Below are the calculated density of states near the Fermi level and formation energy of 20 crystals of space group P6_3/mmc. The calculations used PBEsol as implemented in VASP. The mean atomic mass is not a result of the calculations, but follows directly from the chemical formula.

```
crystal  DOS within 0.2 eV of the Fermi level (states/eV per atom)  mean atomic mass (u)  formation energy (eV/atom)
ScTe                                                           0.5                  86.3                      -1.214
Hf2AlN                                                         0.3                  99.5                      -1.213
ScTaP2                                                         0.1                  72.0                      -1.150
ScBC                                                           0.1                  22.6                      -0.714
Pt2Si3                                                         0.3                  94.9                      -0.592
V2GeC                                                          0.7                  46.6                      -0.581
YAl3                                                           0.3                  42.5                      -0.454
TaRuN2                                                         0.7                  77.5                      -0.419
Ti2Sn                                                          0.6                  71.5                      -0.406
Ba3NaN                                                         0.8                  89.8                      -0.377
Pt2Bi3                                                         0.5                 203.4                      -0.222
TaRu3                                                          1.3                 121.0                      -0.163
Ti2In                                                          1.3                  70.2                      -0.157
ZnAg3                                                          0.2                  97.2                      -0.033
In3Au                                                          0.4                 135.4                      -0.019
DyMg2                                                          2.6                  70.4                       0.020
Ag3As                                                          0.2                  99.6                       0.125
FeAs                                                           1.2                  65.4                       0.220
ZnAgN                                                          0.1                  62.4                       0.484
TlGeN2                                                         0.3                  76.3                       0.891
```

Among these crystals, TlGeN2 has the highest formation energy, 0.891 eV/atom, and ScTe has the lowest, -1.214 eV/atom. Sorting the crystals by density of states near the Fermi level does not bring any clear order into their formation energies. Averaged over the 3 crystals that contain scandium, the formation energy is -1.026 eV/atom, while the remaining crystals average -0.170 eV/atom.